For 10 crystals of space group I-42m, the band gaps below were computed with WC using Quantum ESPRESSO. Each structure was first relaxed with PBEsol. The mean atomic mass follows directly from the formula.

\begin{tabular}{lrr}
\hline
crystal & band gap (eV) & mean atomic mass (u) \\
\hline
SrCaRu2O6 & 0.000 & 42.6 \\
La4MnFeCo2Si4 & 0.000 & 74.7 \\
NiAg2GeTe4 & 0.000 & 107.2 \\
SrCaTa2O6 & 0.000 & 58.6 \\
Nb3P & 0.000 & 77.4 \\
NaHf2BiO6 & 2.342 & 68.5 \\
NaMg2AlSe4 & 2.421 & 51.8 \\
LiMg2AlSe4 & 2.725 & 49.8 \\
SrHf2PbO6 & 3.423 & 74.8 \\
NaLaHf2O6 & 4.135 & 61.5 \\
\hline
\end{tabular}

La4MnFeCo2Si4 and SrHf2PbO6 have nearly the same mean atomic mass (74.7 u, 74.8 u) but clearly different band gaps (0.000 eV, 3.423 eV). In this table, mean atomic mass and band gap show no clear relation.